For 9 elemental crystals, density of states near the Fermi level, Poisson's ratio and Fermi velocity were calculated with r2SCAN+rVV10 using VASP 6.6.1 and are tabulated below.

```
crystal       DOS within 0.2 eV of the Fermi level (states/eV per atom)  Poisson's ratio  mean Fermi velocity (×10⁵ m/s)
Os (hcp)                                                          0.566            0.240                            8.17
Ru (fcc)                                                          1.028            0.250                            7.11
W (bcc)                                                           0.386            0.291                            8.62
Mo (bcc)                                                          0.566            0.295                            8.36
Ni (hcp)                                                          1.514            0.314                            2.55
Cu (fcc)                                                          0.283            0.345                           11.51
Al (hcp)                                                          0.380            0.347                           15.27
Pb (diamond)                                                      0.242            0.363                            9.04
Au (fcc)                                                          0.268            0.438                           14.26
```

Where the density of states near the Fermi level is higher, the Poisson's ratio is mostly lower. Ni is an exception: its density of states near the Fermi level is higher than that of Os (1.514 states/eV per atom against 0.566 states/eV per atom), yet its Poisson's ratio is higher (0.314 against 0.240).